For 11 crystals of space group P-42m that contain arsenic, the lattice parameter a and formation energy given here were calculated with PET-OMat-S, using UPET.

```json
[
  {"crystal": "MgCd5As4", "a (Å)": 6.4483, "formation energy (eV/atom)": -0.0153},
  {"crystal": "B4As2PN", "a (Å)": 4.4801, "formation energy (eV/atom)": 0.0049},
  {"crystal": "Al4As2PN", "a (Å)": 5.3197, "formation energy (eV/atom)": -0.5542},
  {"crystal": "In4As2PN", "a (Å)": 5.8286, "formation energy (eV/atom)": -0.0576},
  {"crystal": "Zn3Sn3As4", "a (Å)": 6.3022, "formation energy (eV/atom)": 0.1139},
  {"crystal": "In4SbAsP2", "a (Å)": 6.1817, "formation energy (eV/atom)": -0.1693},
  {"crystal": "AlGa2AsN4", "a (Å)": 4.6565, "formation energy (eV/atom)": -0.2441},
  {"crystal": "Ga4As2PN", "a (Å)": 5.3802, "formation energy (eV/atom)": -0.2293},
  {"crystal": "Mg3Zn3As4", "a (Å)": 6.1179, "formation energy (eV/atom)": -0.2007},
  {"crystal": "Mg5CdAs4", "a (Å)": 6.2327, "formation energy (eV/atom)": -0.3650},
  {"crystal": "AlIn7As8", "a (Å)": 6.1301, "formation energy (eV/atom)": -0.2601}
]
```

For the crystals listed, the lattice parameter a and the formation energy appear to be unrelated in any clear way. A similar lattice parameter a does not mean a similar formation energy here: Al4As2PN and Ga4As2PN have lattice parameters a of 5.3197 Å and 5.3802 Å, but formation energies of -0.5542 eV/atom and -0.2293 eV/atom. At 6.4483 Å, the lattice parameter a of MgCd5As4 is the largest listed here. The smallest value, 4.4801 Å, is that of B4As2PN.